The table lists the mean nearest-neighbour distance and density of 13 crystals of space group P2/m, calculated with LDA in SIESTA. No calculation is involved in the mean atomic mass, which follows from the composition given by the formula.

\begin{tabular}{lrrr}
\hline
crystal & mean nearest-neighbour distance (Å) & density (g/cm³) & mean atomic mass (u) \\
\hline
BiSb & 2.97 & 8.529 & 165 \\
Sn2Pb2P2BrCl & 2.88 & 6.596 & 104 \\
ZrTiTe4 & 2.78 & 6.727 & 108 \\
Sb4Se3S3 & 2.74 & 5.392 & 82 \\
Cd8Se5S3 & 2.73 & 6.890 & 87 \\
Cu3PtSn4 & 2.59 & 9.669 & 108 \\
TiPtSe4 & 2.54 & 7.555 & 93 \\
TaBiS4 & 2.48 & 6.713 & 86 \\
HfTi7N8 & 2.09 & 6.884 & 39 \\
Ta3WO8 & 1.98 & 10.532 & 71 \\
WMo3O8 & 1.95 & 7.775 & 50 \\
Nb2O5 & 1.92 & 4.655 & 38 \\
TiNbV2O8 & 1.92 & 5.065 & 31 \\
\hline
\end{tabular}

With some exceptions, the crystals with larger mean nearest-neighbour distances are also those with higher mean atomic masses. Sb4Se3S3 and TiPtSe4 run against this tendency. Although the mean nearest-neighbour distance of Sb4Se3S3 is larger, 2.74 Å as against 2.54 Å, its mean atomic mass (82 u) is lower than that of TiPtSe4 (93 u).